**Outward shift of the neighbours and maximum shift of a host atom of selected point defects in crystals that contain germanium**

The table below lists outward shift of the neighbours and maximum shift of a host atom for 12 point defects in crystals that contain germanium, calculated with PBEsol in the unnamed code.

| crystal | crystal structure | defect | mean outward shift of neighbours (Å) | max. shift of a host atom (Å) |
|---|---|---|---|---|
| Ge4Sn | C2/m | Sn-on-Ge antisite (site 2 of 4), cell of 30 atoms | 0.133 | 0.14 |
| Ge3N4 | I-43d | N vacancy, cell of 27 atoms | -0.099 | 0.13 |
| Mg2Zn2SiGeS8 | C2/m | S vacancy (next to 1 Mg, 1 Si and 2 Zn), cell of 27 atoms | 0.660 | 1.75 |
| Fe6Ge2B | P-62m | Fe vacancy (13-fold site), cell of 26 atoms | -0.030 | 0.12 |
| Si15Ge | Cm | Si vacancy (site 3 of 15), cell of 47 atoms | -0.091 | 0.28 |
| ScNbGe2O8 | I-4 | O vacancy (site 1 of 2), cell of 23 atoms | -0.285 | 0.29 |
| Ge9Sn | R3m | Sn-on-Ge antisite (site 3 of 9), cell of 30 atoms | 0.129 | 0.13 |
| TiNbGe4 | F222 | Nb vacancy, cell of 35 atoms | -0.067 | 0.17 |
| SiGe | R-3m | Si-on-Ge antisite, cell of 64 atoms | -0.037 | 0.04 |
| Si2Ge3SnN8 | Pm | Sn-on-Ge antisite (site 3 of 3), cell of 28 atoms | 0.146 | 0.21 |
| Ge2BiSbTe5 | Cm | Bi vacancy, cell of 35 atoms | -0.022 | 0.51 |
| Si3GeSn | R3m | Ge vacancy (site 1 of 2), cell of 29 atoms | -0.535 | 1.46 |

There is no discernible trend of maximum shift of a host atom with outward shift of the neighbours among these entries. The outward shift of the neighbours of the S vacancy in Mg2Zn2SiGeS8 is the largest in the set (0.660 Å), and that of the Ge vacancy in Si3GeSn is the smallest (-0.535 Å).